### The density and mean nearest-neighbour distance of crystals of space group I4/mmm

In the following table you will find 18 crystals of space group I4/mmm together with their density and mean nearest-neighbour distance. All of these numbers were calculated with PET-MAD-S 1.6 in UPET 0.3.1.

| crystal | density (g/cm³) | mean nearest-neighbour distance (Å) |
|---|---|---|
| LiAl3 | 2.277 | 2.83 |
| Rb3Ca2Cl7 | 2.502 | 2.86 |
| Nb2O5 | 3.355 | 1.91 |
| Bi2Cl5F | 3.534 | 2.54 |
| Al3Cu | 4.123 | 2.74 |
| Ti4AlSi3 | 4.266 | 2.74 |
| Cu3Br4F2 | 4.498 | 2.16 |
| Al3Ag | 4.865 | 2.83 |
| SrFe2As2 | 6.452 | 2.49 |
| YRu2Si2 | 7.021 | 2.52 |
| Cd2PbF6 | 7.037 | 2.38 |
| LaRu2Si2 | 7.343 | 2.55 |
| Zr2HfTiN4 | 8.411 | 2.25 |
| YRh2Ge2 | 8.421 | 2.58 |
| HfCo2Si2 | 8.960 | 2.35 |
| CuAu2Sb2 | 10.599 | 2.88 |
| Hf3Nb2C5 | 10.912 | 2.26 |
| InPd3 | 11.262 | 2.79 |

The largest mean nearest-neighbour distance in the table belongs to CuAu2Sb2, at 2.88 Å, and the smallest to Nb2O5, at 1.91 Å. If I sort the crystals by density, the mean nearest-neighbour distances show no clear pattern along the list.